### Films with (001) faces that contain silicon: calculated minimum direct gap, electron affinity and ionisation energy

For 9 films with (001) faces that contain silicon, the minimum direct gap, electron affinity and ionisation energy were calculated in CP2K at the PBE level and are listed below. All geometries come from an earlier relaxation with PBEsol.

```
crystal,crystal structure,film,minimum direct gap (eV),electron affinity (eV),ionisation energy (eV)
CaMgSi(001),Pnma,4.1 Å,0.6,2.140,2.69
Zr5Si5Se4O16(001),–,"13 Å, Se at the surface",0.8,4.193,4.62
TiSiO4(001),P2/c,4.5 Å,1.6,4.424,5.86
Zr5Si5S4O16(001),–,"13 Å, S at the surface",1.7,4.538,5.89
Si(001),diamond,"6.8 Å, H-capped",1.8,3.478,5.27
SiGeO4(001),C2,12.7 Å,2.9,5.280,8.14
SiO2(001),P4_32_12,5.3 Å,3.3,4.665,7.93
ZrSiO4(001),–,"13 Å, O at the surface",4.2,3.462,7.55
Al2SiO5(001),Cmcm,13.6 Å,4.8,3.071,7.87
```

Crystals with a higher ionisation energy mostly have a larger minimum direct gap as well, though not in every case. Against the tendency, SiGeO4(001) shows a higher ionisation energy than ZrSiO4(001) (8.14 eV vs. 7.55 eV), while its minimum direct gap is smaller (2.9 eV vs. 4.2 eV). At the top of the minimum direct gap range sits Al2SiO5(001) with 4.8 eV. At the bottom is CaMgSi(001) with 0.6 eV.